## Selected niobium vacancies in crystals that contain nitrogen and their calculated outward shift of the neighbours, maximum shift of a host atom and density of states near the Fermi level

Listed below are 18 niobium vacancies in crystals that contain nitrogen together with their outward shift of the neighbours, maximum shift of a host atom and density of states near the Fermi level. These quantities were computed with PBEsol, and the calculations were run in the unnamed plane-wave code.

| crystal | crystal structure | defect | mean outward shift of neighbours (Å) | max. shift of a host atom (Å) | DOS within 0.4 eV of the Fermi level (states/eV per atom) |
|---|---|---|---|---|---|
| Nb2WCN2 | P3m1 | Nb vacancy (next to 3 C and 3 N), cell of 23 atoms | 0.067 | 0.121 | 0.223 |
| Hf3Nb5N8 | Pmm2 | Nb vacancy (site 3 of 4), cell of 31 atoms | 0.068 | 0.097 | 0.295 |
| HfTaNb4N6 | Amm2 | Nb vacancy (site 2 of 4), cell of 23 atoms | 0.074 | 0.094 | 0.282 |
| NbMoN2 | P-6m2 | Nb vacancy, cell of 47 atoms | 0.070 | 0.074 | 0.463 |
| Nb5C2N3 | P-6m2 | Nb vacancy (next to 6 C), cell of 39 atoms | 0.120 | 0.138 | 0.360 |
| Nb5CN4 | I4/m | Nb vacancy (next to 1 C and 5 N), cell of 29 atoms | −0.012 | 0.158 | 0.345 |
| Zr2Nb3SiCN3 | Cm | Nb vacancy (6-fold site), cell of 29 atoms | 0.235 | 1.146 | 0.382 |
| TaNb4N5 | P-6m2 | Nb vacancy (site 1 of 2), cell of 39 atoms | 0.079 | 0.155 | 0.235 |
| TaNb3VN5 | P3m1 | Nb vacancy (site 3 of 3), cell of 39 atoms | 0.070 | 0.157 | 0.263 |
| TaNb3N4 | Imm2 | Nb vacancy (site 1 of 2), cell of 31 atoms | 0.042 | 0.072 | 0.278 |
| Nb2CN | Pmm2 | Nb vacancy (next to 4 C and 2 N), cell of 31 atoms | 0.149 | 0.183 | 0.456 |
| Nb4CN2 | I-4m2 | Nb vacancy (5-fold site), cell of 34 atoms | 0.013 | 0.066 | 0.447 |
| TaNbVN3 | P-6 | Nb vacancy, cell of 35 atoms | 0.009 | 0.046 | 0.266 |
| NbVN2 | P-6 | Nb vacancy (site 1 of 3), cell of 35 atoms | 0.103 | 0.171 | 0.237 |
| Ta3Nb4VN8 | Cm | Nb vacancy (site 3 of 4), cell of 31 atoms | 0.099 | 0.144 | 0.252 |
| Nb4WCN4 | P3m1 | Nb vacancy (site 2 of 4), cell of 39 atoms | 0.087 | 0.219 | 0.181 |
| TiNbCN | P-6m2 | Nb vacancy (next to 5 C), cell of 35 atoms | 0.022 | 0.065 | 0.391 |
| Ta2NbN3 | P3 | Nb vacancy (6-fold site), cell of 35 atoms | 0.051 | 0.102 | 0.201 |

The values of the outward shift of the neighbours span the interval between −0.012 Å, found for the Nb vacancy in Nb5CN4, and 0.235 Å, found for the Nb vacancy in Zr2Nb3SiCN3. As a rule, though with some deviations, the crystals whose maximum shift of a host atom is larger are also those whose outward shift of the neighbours is larger. The Nb vacancy in Nb5CN4 and the Nb vacancy in NbMoN2 do not follow the tendency. The maximum shift of a host atom is 0.158 Å for the Nb vacancy in Nb5CN4 and 0.074 Å for the Nb vacancy in NbMoN2, so larger for the Nb vacancy in Nb5CN4, while the outward shift of the neighbours of the Nb vacancy in Nb5CN4 (−0.012 Å) is smaller than that of the Nb vacancy in NbMoN2 (0.070 Å).